## The density of states near the Fermi level and work function of some films with (11-20) faces

Below are 12 films with (11-20) faces. Their density of states near the Fermi level and work function come from calculations with r2SCAN in GPAW. The crystal structures were relaxed with PBEsol before these calculations.

| crystal | crystal structure | film | DOS within 0.2 eV of the Fermi level (states/eV per atom) | work function (eV) |
|---|---|---|---|---|
| BeGeAs2(11-20) | R3m | 5.7 Å | 0.247 | 5.522 |
| LiSn2As2(11-20) | – | 8 Å, Sn at the surface | 0.251 | 4.133 |
| GaInTe2(11-20) | R-3m | 6.4 Å | 0.270 | 4.467 |
| BaSi2(11-20) | P-3m1 | 10.1 Å | 0.291 | 3.082 |
| BaGa4Sn(11-20) | P3m1 | 9.5 Å | 0.389 | 3.354 |
| MoC(11-20) | WC type | 10.1 Å | 0.397 | 4.215 |
| CuSn(11-20) | NiAs type | 8.2 Å | 0.418 | 4.595 |
| In2NiCu2Au(11-20) | P3m1 | 4.4 Å | 0.429 | 4.395 |
| AuSnBi(11-20) | P3m1 | 6.3 Å | 0.461 | 4.364 |
| TlAuP2(11-20) | R3m | 4.0 Å | 0.463 | 5.171 |
| NbVC2(11-20) | P-6m2 | 7.6 Å | 0.677 | 3.803 |
| MoP(11-20) | WC type | 9.6 Å | 0.810 | 4.589 |

For these crystals, the density of states near the Fermi level does not follow the work function in any clear way. The density of states near the Fermi level is highest for MoP(11-20), at 0.810 states/eV per atom. It is lowest for BeGeAs2(11-20), at 0.247 states/eV per atom. Compare CuSn(11-20) and MoP(11-20). Their work function is nearly equal, at 4.595 eV and 4.589 eV. Their density of states near the Fermi level differs clearly, at 0.418 states/eV per atom and 0.810 states/eV per atom.